Results for crystals of space group I-4 that contain selenium: density and lattice parameter a

For 6 crystals of space group I-4 that contain selenium, the density and lattice parameter a were calculated with SevenNet-l3i5+D3(BJ) using SevenNet 0.13.0, and the results are given below. Unlike the other columns, the mean atomic mass was obtained from the formula alone. It was not shown by calculations of this kind that all of these crystals can be made, and some exist only on paper.

| crystal | mean atomic mass (u) | density (g/cm³) | a (Å) |
|---|---|---|---|
| InCu2BSe4 | 71.08 | 5.8 | 5.51 |
| GaCu2BSe4 | 65.44 | 5.7 | 5.43 |
| TlCu2BSe4 | 82.27 | 6.5 | 5.50 |
| AlInCu2Se4 | 73.10 | 5.3 | 5.67 |
| Ga2CdSe4 | 81.11 | 5.3 | 5.75 |
| AlCu2BSe4 | 60.10 | 5.3 | 5.42 |

As a tendency, the lattice parameter a was larger for crystals with a higher mean atomic mass. Against this tendency, the lattice parameter a of TlCu2BSe4 (5.50 Å) was smaller than that of AlInCu2Se4 (5.67 Å), even though its mean atomic mass was higher (82.27 u against 73.10 u).